Summary of effective hole mass and mean nearest-neighbour distance across crystals of space group Imm2

I've put the effective hole mass and mean nearest-neighbour distance of 15 crystals of space group Imm2 into the table below. The figures come from r2SCAN calculations run in VASP 6.6.1.

```
crystal       hole mass (mₑ)  mean nearest-neighbour distance (Å)
LaSc3Se6               0.523                               2.6808
AlGa4Sb5               0.088                               2.6577
AlIn4As4P              0.341                               2.5454
Al2InSbAs2             0.178                               2.5440
ZnCd4Se2S3             0.358                               2.4895
Ga5Sb3P2               0.111                               2.4567
Ga5As3P2               0.194                               2.3906
Al5P4N                 0.438                               2.1842
ScAlInN3               0.556                               2.1298
Zr2Pb4Sb2O13           0.963                               2.0764
AgAu3Bi4O8             1.675                               2.0733
GaB2P3                 0.272                               2.0322
LaAl2BiO6              1.399                               1.9854
SrGe6N8                1.351                               1.8838
CaGe6N8                1.513                               1.8657
```

- The mean nearest-neighbour distance is largest for LaSc3Se6, at 2.6808 Å, and smallest for CaGe6N8, at 1.8657 Å.
- The table suggests that the effective hole mass tends to be smaller in crystals whose mean nearest-neighbour distance is larger, at least as a rule.
- LaSc3Se6 goes against this: its mean nearest-neighbour distance is larger than that of Ga5Sb3P2 (2.6808 Å against 2.4567 Å), yet its effective hole mass is larger (0.523 mₑ against 0.111 mₑ).
- Although Zr2Pb4Sb2O13 and AgAu3Bi4O8 share nearly the same mean nearest-neighbour distance, 2.0764 Å against 2.0733 Å, the effective hole mass of Zr2Pb4Sb2O13 is 0.963 mₑ and that of AgAu3Bi4O8 is 1.675 mₑ, a clear difference.